## Sheets that contain selenium: ionisation energy, band gap and electron affinity

Here we turn to 17 sheets that contain selenium, whose ionisation energy, band gap and electron affinity were calculated with r2SCAN+D3(BJ). All calculations were made in VASP, and the table below sets out the results. Before these calculations were made, the structures were relaxed with PBE+D3(BJ), a different method.

\begin{tabular}{lrrrr}
\hline
crystal & form & ionisation energy (eV) & band gap (eV) & electron affinity (eV) \\
\hline
Bi2Te2Se & 3 layers & 5.1 & 0.542 & 4.559 \\
GeSn3Se8 & 2 layers & 6.1 & 0.521 & 5.628 \\
As2Se3 & 2 layers & 5.3 & 0.920 & 4.385 \\
In2TeSe & 2 layers & 5.7 & 1.188 & 4.534 \\
SnSe2 & single layer & 6.3 & 1.039 & 5.255 \\
GaSe & parallel, Se over a hollow & 5.7 & 1.940 & 3.779 \\
Bi2Se3 & 2 layers & 5.8 & 0.737 & 5.038 \\
BiSbTeSe2 & single layer & 5.8 & 1.186 & 4.616 \\
Bi4Se3S3 & 2 layers & 6.0 & 0.842 & 5.127 \\
Sb4Te4SeS & single layer & 5.0 & 0.916 & 4.108 \\
Sn3Se2S4 & single layer & 6.5 & 1.269 & 5.182 \\
InBiSe3 & 2 layers & 5.9 & 0.738 & 5.175 \\
SnSeS & single layer & 6.4 & 1.217 & 5.213 \\
Bi2TeSe2 & 2 layers & 5.7 & 0.994 & 4.708 \\
P2Se3 & 2 layers & 5.5 & 1.869 & 3.651 \\
Al2SeS & 2 layers & 6.1 & 2.038 & 4.023 \\
Sb4Se3S3 & 2 layers & 5.3 & 1.135 & 4.214 \\
\hline
\end{tabular}

Of all the crystals in the table, Sn3Se2S4 has the highest ionisation energy, 6.5 eV, and Sb4Te4SeS the lowest, 5.0 eV. As a broad tendency, the crystals with the higher ionisation energy are also those with the larger electron affinity, but the tendency admits exceptions. Al2SeS is an exception: its ionisation energy is higher than that of Bi2TeSe2 (6.1 eV against 5.7 eV), yet its electron affinity is smaller, 4.023 eV against 4.708 eV.